**Films that contain rubidium: mean nearest-neighbour distance, surface energy and band gap**

We calculated mean nearest-neighbour distance, surface energy and band gap for 8 films that contain rubidium. All values come from PBE calculations carried out in GPAW.

```
crystal           crystal structure    film  mean nearest-neighbour distance (Å)  surface energy (J/m²)  band gap (eV)
RbC8(10-10)                  P6/mmm  17.2 Å                                1.615                  2.338          0.000
Rb2PtC2(11-20)                P-3m1   5.5 Å                                2.085                  0.215          0.518
CsRbGa2S4(100)                   C2  17.7 Å                                2.596                  0.165          2.584
Rb2PtS2(100)                   Immm   5.5 Å                                2.685                  0.798          0.000
RbAuBr3(010)                   C2/m  14.9 Å                                2.688                  0.095          0.936
Cs2Rb2Se3S3(010)                 Cm   8.0 Å                                2.710                  0.168          1.249
Rb6AsP(11-20)                 P-6m2   9.2 Å                                3.448                  0.188          0.000
RbKAu2(110)                 Heusler   8.7 Å                                3.503                  0.159          0.712
```

Among the 3 crystals that contain sulfur, the band gap averages 1.278 eV. For the remaining crystals, the average is 0.433 eV. Crystals with a larger band gap tend to have a lower surface energy, though not in every case. The comparison of CsRbGa2S4(100) with RbAuBr3(010) runs against the tendency: the band gap of CsRbGa2S4(100) is larger (2.584 eV against 0.936 eV), whereas its surface energy is higher (0.165 J/m² against 0.095 J/m²). The comparison of Cs2Rb2Se3S3(010) with RbKAu2(110) also runs against the tendency. The band gap of Cs2Rb2Se3S3(010) is larger (1.249 eV versus 0.712 eV), but its surface energy is higher (0.168 J/m² versus 0.159 J/m²).